Below you'll find minimum direct gaps for 10 crystals that contain lead. These are calculated values. I used VASP with LAK. Before these runs, the structures were relaxed with a different method, PBEsol. I didn't calculate the mean atomic mass. It's taken from the formula of each crystal.

\begin{tabular}{lrrr}
\hline
crystal & structure & minimum direct gap (eV) & mean atomic mass (u) \\
\hline
PbTe & rock salt & 1.2 & 167.4 \\
Pb3SeS2 & I4/mmm & 0.9 & 127.4 \\
SnPbTeS & R3m & 1.2 & 121.4 \\
SnPb4S5 & I4/mmm & 0.4 & 110.8 \\
CdPb3S4 & R-3m & 1.3 & 107.8 \\
K4PbI6 & Pbam & 3.7 & 102.3 \\
PbZrO3 & P4mm & 3.2 & 69.3 \\
WPbO5 & Amm2 & 1.7 & 67.3 \\
SrTi2PbO6 & P4mm & 3.0 & 48.7 \\
Si3PbO8 & C2 & 2.5 & 35.0 \\
\hline
\end{tabular}

The largest minimum direct gap in the table belongs to K4PbI6 (3.7 eV). The smallest belongs to SnPb4S5 (0.4 eV). Mean atomic mass and minimum direct gap tend to go opposite ways. Where the mean atomic mass is higher, the minimum direct gap is usually smaller. It doesn't hold for every pair. K4PbI6 has a mean atomic mass of 102.3 u and Si3PbO8 one of 35.0 u. Still, the minimum direct gap of K4PbI6 (3.7 eV) is larger than that of Si3PbO8 (2.5 eV).